# The transverse speed of sound, Young's modulus and elastic constant C44 of crystals of space group P-3m1

The following table gives calculated values for 12 crystals of space group P-3m1: the transverse speed of sound, Young's modulus and elastic constant C44, obtained with MACE-MPA-0 in MACE 0.3.16.

```
crystal,transverse speed of sound (km/s),Young's modulus (GPa),C44 (GPa)
Ir2RuSi6,1.32,40,9
Pb6SeS5,1.81,63,36
Sr2CaSe3,2.64,72,34
La3Sb2S,2.26,78,47
Y3Sb2S,2.59,94,56
ScInCu2O4,2.61,99,15
Sc3Sb2S,2.86,102,60
Hf2CN4,2.17,108,26
Ca2ZnO3,3.07,108,51
LaYTi2O6,2.98,124,68
Hf2VN3,3.27,322,135
HfTi2C3,4.94,455,205
```

The Young's modulus mostly follows the transverse speed of sound: crystals with a higher transverse speed of sound generally show a higher Young's modulus. Compare Sr2CaSe3 with Hf2CN4: the transverse speed of sound is higher for Sr2CaSe3 (2.64 km/s) than for Hf2CN4 (2.17 km/s), while the Young's modulus of Sr2CaSe3 (72 GPa) is lower than that of Hf2CN4 (108 GPa). This is an exception to the tendency. Along the series Sc3Sb2S 2.86 km/s, Y3Sb2S 2.59 km/s, La3Sb2S 2.26 km/s, where one element moves down its group, the transverse speed of sound falls at each step. If we take only the 3 crystals that contain hafnium, the mean transverse speed of sound is 3.46 km/s. The crystals outside this group give a mean of 2.46 km/s. The transverse speed of sound ranges from 1.32 km/s for Ir2RuSi6 to 4.94 km/s for HfTi2C3.